For 6 crystals of space group Fm-3m, Young's modulus, elastic constant C12 and minimum optical phonon frequency were calculated with EAM using LAMMPS 22 Jul 2025. The results are tabulated below. Unlike the other columns, the mean atomic mass comes from the formula alone.

| crystal | Young's modulus (GPa) | mean atomic mass (u) | C12 (GPa) | min. optical phonon at Γ (cm⁻¹) |
|---|---|---|---|---|
| Mg7Ta | 57.49 | 43.89 | 42.6 | 86 |
| Al7Ag | 72.63 | 37.09 | 73.9 | 86 |
| Ni7Pd | 198.21 | 64.66 | 147.6 | 111 |
| Fe3Pd | 177.91 | 68.49 | 158.6 | 207 |
| Au7Pd | 86.32 | 185.65 | 159.9 | 52 |
| CoNi6Pt | 202.49 | 75.77 | 170.6 | 98 |

The elastic constant C12 is highest for CoNi6Pt, at 170.6 GPa, and lowest for Mg7Ta, at 42.6 GPa. Crystals with a higher elastic constant C12 mostly have a higher mean atomic mass. One exception is Al7Ag compared with Mg7Ta: its elastic constant C12 is higher (73.9 GPa against 42.6 GPa), but its mean atomic mass is lower (37.09 u against 43.89 u).